The table lists the minimum direct gaps of 6 crystals of four elements, as calculated with LAK in VASP 6.6.1. The structures used here had been relaxed beforehand with PBEsol. The values of mean atomic mass were obtained from the formula, not from the calculations.

```
crystal,mean atomic mass (u),minimum direct gap (eV)
Mg2ZrHfO6 (Fm-3m),41.43,1.50
LiAg2BrCl2 (P3m1),62.25,2.81
LiScHf2O6 (Pmm2),50.49,3.93
SiGe2SnO8 (Imm2),35.00,2.88
CaMgAsI (Pmm2),66.55,2.00
Ti2SnPbO6 (P4/mmm),51.76,1.69
```

In this set, the minimum direct gap and the mean atomic mass appear to be unrelated. Of all entries, LiScHf2O6 has the largest minimum direct gap, at 3.93 eV, while Mg2ZrHfO6 has the smallest, at 1.50 eV.